Calculated maximum atomic spin moment and density of states near the Fermi level for films with (001) faces

For 11 films with (001) faces we calculated the maximum atomic spin moment and density of states near the Fermi level with PBEsol in VASP 6.6.1, and the results are gathered in the table below.

```
crystal          crystal structure                     film  max. spin moment of an atom (μB)  DOS within 0.2 eV of the Fermi level (states/eV per atom)
MnS(001)                 rock salt                    9.9 Å                             3.975                                                      0.661
CrSb2(001)                    Pnnm                    7.8 Å                             3.418                                                      0.669
Fe2Ag3(001)                      –  10 Å, Fe at the surface                             3.013                                                      1.142
CoPt(001)                     C2/m                   17.7 Å                             1.957                                                      1.161
CrAl2FeGe2(001)              P-4m2                   11.5 Å                             1.911                                                      0.646
CoRh(001)                     P2/m                   18.9 Å                             1.811                                                      1.526
Co(001)                        fcc                   19.3 Å                             1.806                                                      1.145
Co4Ni2Pd3(001)                   –  12 Å, Ni at the surface                             1.774                                                      1.401
Fe2MoB4(001)                     –  12 Å, Fe at the surface                             1.619                                                      0.509
Co2C(001)                     Pnnm                    4.3 Å                             1.059                                                      1.209
Al2Co3Si(001)                    –  12 Å, Si at the surface                             0.431                                                      0.839
```

CoRh(001) shows the highest density of states near the Fermi level in this set, 1.526 states/eV per atom, and Fe2MoB4(001) the lowest, 0.509 states/eV per atom. No clear trend links the density of states near the Fermi level to the maximum atomic spin moment in the data shown here. Splitting the table helps here: the 6 crystals that contain cobalt reach a mean density of states near the Fermi level of 1.214 states/eV per atom, and the remaining ones 0.725 states/eV per atom.